Below are 10 germanium-doped crystals that contain nitrogen with their change in volume per atom and distance to the site's neighbours, each calculated with PBE using VASP.

| crystal | crystal structure | defect | change in volume (%) | mean distance to neighbours (Å) |
|---|---|---|---|---|
| WN2 | Fd-3m | Ge-doped, cell of 24 atoms | 5.217 | 2.382 |
| Al3GaIn2N6 | Cm | Ge-doped, cell of 36 atoms | 1.136 | 1.919 |
| Al2Ga3InN6 | P3m1 | Ge-doped, cell of 36 atoms | 3.790 | 2.427 |
| AlGa5N6 | R3 | Ge-doped, cell of 24 atoms | 1.697 | 1.937 |
| Ga3In5N8 | P-4 | Ge-doped, cell of 32 atoms | 0.435 | 1.925 |
| In6PN5 | Cm | Ge-doped, cell of 36 atoms | -1.032 | 2.044 |
| AlBN2 | P3m1 | Ge-doped, cell of 36 atoms | 1.045 | 1.937 |
| Al2Ga4P3N3 | P3m1 | Ge-doped, cell of 36 atoms | 0.328 | 2.350 |
| AlGaIn3N5 | R3m | Ge-doped, cell of 40 atoms | 0.650 | 1.979 |
| Al3AsPN | P3m1 | Ge-doped, cell of 48 atoms | 0.216 | 2.471 |

Knowing the change in volume per atom of a crystal in this table says little about its distance to the site's neighbours. The distance to the site's neighbours is largest for Ge-doped Al3AsPN (2.471 Å) and smallest for Ge-doped Al3GaIn2N6 (1.919 Å). Averaged over the 3 crystals that contain phosphorus, the distance to the site's neighbours is 2.288 Å. The remaining crystals average 2.072 Å.